On the mean nearest-neighbour distance and effective electron mass of crystals that contain mercury

In this table you will find 15 crystals that contain mercury. I computed their mean nearest-neighbour distance and effective electron mass with LDA, running VASP.

```
crystal              mean nearest-neighbour distance (Å)  electron mass (mₑ)
Mg4HgO5 (Immm)                                    2.0716               0.335
Zn3BeHg3S7 (R3m)                                  2.2998               0.077
MgZn4HgS6 (R3m)                                   2.3220               0.161
Zn5Cd2HgS8 (Pm)                                   2.3320               0.137
Zn5CdHg2S8 (Pm)                                   2.3336               0.123
Mg3Cd4HgS8 (Pm)                                   2.4543               0.159
Mg2CdHg2S5 (I-4m2)                                2.4665               0.126
Cd4HgSeS4 (I-4m2)                                 2.5158               0.059
Mg3Cd4HgSe8 (Pm)                                  2.5719               0.086
MgCd2HgSe4 (I-42m)                                2.5725               0.062
Zn5HgTe6 (P3m1)                                   2.6132               0.057
CsHgSbS3 (Cmc2_1)                                 2.6285               0.278
HgPbSe2 (P3m1)                                    2.6935               0.123
Cs2Hg2Sb2Se3S3 (Cm)                               2.7182               0.209
CsHgSbSe2S (Cmc2_1)                               2.7335               0.205
```

Of the crystals in the table, Mg4HgO5 has the largest effective electron mass (0.335 mₑ) and Zn5HgTe6 the smallest (0.057 mₑ). A plot of effective electron mass against mean nearest-neighbour distance for these crystals would show no clear trend. The mean nearest-neighbour distance hardly separates Zn5HgTe6 from CsHgSbS3, at 2.6132 Å and 2.6285 Å, while the effective electron mass does, at 0.057 mₑ and 0.278 mₑ. Among the 3 crystals that contain antimony, the effective electron mass averages 0.231 mₑ. Among the others it averages 0.125 mₑ.